# Calculated density and volume per atom for crystals that contain titanium

This table gives calculated values of the density and volume per atom for 12 crystals that contain titanium, obtained with PBEsol in VASP. The mean atomic mass is not a calculated result. It follows directly from the chemical formula.

| crystal | structure | density (g/cm³) | mean atomic mass (u) | volume per atom (Å³) |
|---|---|---|---|---|
| Ti2TaVO8 | Pmm2 | 3.7 | 37.97 | 17.12 |
| Ti4Al3Si4Ge | C2 | 4.2 | 38.12 | 14.93 |
| HfTi2GeO8 | I-4m2 | 5.7 | 39.57 | 11.48 |
| NaLaTiSnO6 | P4/mmm | 5.7 | 42.45 | 12.39 |
| ZrTi3Si4 | Pmc2_1 | 4.7 | 43.40 | 15.25 |
| Ti2BrN | P-6m2 | 6.0 | 47.41 | 13.17 |
| Ti4V4Mn4Fe3Co | I4mm | 7.3 | 52.59 | 11.92 |
| Ti3Ta2NbC6 | P3m1 | 8.9 | 55.87 | 10.47 |
| LaTiSeO2 | P4/mmm | 6.2 | 59.55 | 15.92 |
| TiTaWC3 | P3m1 | 12.0 | 74.78 | 10.37 |
| HfTiTaCo9 | P4mm | 11.3 | 78.14 | 11.53 |
| TiW4 | R-3m | 16.7 | 156.65 | 15.58 |

The density is highest for TiW4 (16.7 g/cm³) and lowest for Ti2TaVO8 (3.7 g/cm³). In most of the table, where the mean atomic mass is higher, the density is higher as well. Compare ZrTi3Si4 (mean atomic mass 43.40 u, density 4.7 g/cm³) with HfTi2GeO8 (mean atomic mass 39.57 u, density 5.7 g/cm³). The mean atomic mass is higher for ZrTi3Si4, but the density is lower, contrary to the tendency. Compared with HfTi2GeO8, ZrTi3Si4 has heavier atoms and nevertheless a lower density. This is explained by the volume per atom, which is 15.25 Å³ for ZrTi3Si4 and 11.48 Å³ for HfTi2GeO8. In the ratio of mass to volume, the volume difference dominates.